The table holds the outward shift of the neighbours, defect formation energy and maximum shift of a host atom of 10 point defects in crystals that contain selenium. All values are my own calculations with SevenNet-0+D3(BJ), run in SevenNet 0.13.0.

| crystal | crystal structure | defect | mean outward shift of neighbours (Å) | defect formation energy (eV) | max. shift of a host atom (Å) |
|---|---|---|---|---|---|
| Ga4Se3S | P3m1 | S-on-Se antisite (site 2 of 3), cell of 32 atoms | -0.025 | -0.29 | 0.030 |
| WMoTeSe3 | P3m1 | Se-on-Te antisite, cell of 24 atoms | -0.029 | -0.86 | 0.037 |
| Mo2TeSeS2 | P3m1 | Se-on-S antisite (site 1 of 2), −3% biaxial strain in the (0001) plane, cell of 24 atoms | 0.048 | 0.60 | 0.048 |
| Bi4Sb2Te5Se | P3m1 | Te-on-Bi antisite (site 3 of 4), cell of 36 atoms | 0.036 | 0.80 | 0.062 |
| PtSeS | P3m1 | Se vacancy (site 2 of 2), cell of 23 atoms | 0.102 | 1.09 | 0.105 |
| BiSbSe3 | R3m | Sb vacancy, cell of 34 atoms | 0.046 | 1.28 | 0.125 |
| WMoSe4 | P-6m2 | Se vacancy (next to 3 W), cell of 23 atoms | -0.033 | 3.14 | 0.135 |
| InSbTe2Se | R3m | Te vacancy (next to 3 In), cell of 34 atoms | 0.207 | 0.74 | 0.209 |
| SnSeS | P2_1/m | Se vacancy, +1.6% biaxial strain in the (100) plane, cell of 23 atoms | 0.224 | 0.93 | 0.292 |
| MgZn4SeS4 | R3m | S vacancy (site 3 of 4), cell of 29 atoms | -0.235 | 4.19 | 0.543 |

Knowing the defect formation energy of a crystal in this table tells me little about its outward shift of the neighbours. The outward shift of the neighbours ranges from -0.235 Å for the S vacancy in MgZn4SeS4 to 0.224 Å for the Se vacancy in SnSeS.

For the defect energies I assume neutral defects and atoms exchanged with the pure elements.